**Electron–phonon coupling constant, longitudinal speed of sound and Poisson's ratio for crystals of space group F222 that contain silicon**

The table lists 9 crystals of space group F222 that contain silicon. For each, it gives the electron–phonon coupling constant, longitudinal speed of sound and Poisson's ratio. The values were calculated with PBEsol in the unnamed plane-wave code.

| crystal | electron–phonon coupling λ | longitudinal speed of sound (km/s) | Poisson's ratio |
|---|---|---|---|
| ZrTiSi2Ge2 | 0.339 | 6.7 | 0.2005 |
| HfTiSi2Ge2 | 0.338 | 6.0 | 0.2053 |
| HfTiSi4 | 0.314 | 6.8 | 0.2010 |
| TiVSi2Ge2 | 0.214 | 7.2 | 0.1964 |
| TiVSi4 | 0.193 | 8.8 | 0.1879 |
| TiNbSi4 | 0.194 | 8.3 | 0.1932 |
| TiWSi2Ge2 | 0.456 | 6.1 | 0.2443 |
| TiWSi4 | 0.275 | 7.2 | 0.2111 |
| TiNbSi2Ge2 | 0.207 | 7.0 | 0.2006 |

The electron–phonon coupling constant ranged from 0.193 for TiVSi4 to 0.456 for TiWSi2Ge2. We saw a tendency in the table. Where the longitudinal speed of sound was higher, the electron–phonon coupling constant was mostly smaller. An exception appeared with TiWSi4. Its longitudinal speed of sound of 7.2 km/s exceeded the 7.0 km/s of TiNbSi2Ge2. Its electron–phonon coupling constant of 0.275 was nonetheless larger than that of TiNbSi2Ge2, which was 0.207. A similar longitudinal speed of sound did not mean a similar electron–phonon coupling constant. HfTiSi2Ge2 and TiWSi2Ge2 had longitudinal speed of sound values of 6.0 km/s and 6.1 km/s, but electron–phonon coupling constant values of 0.338 and 0.456.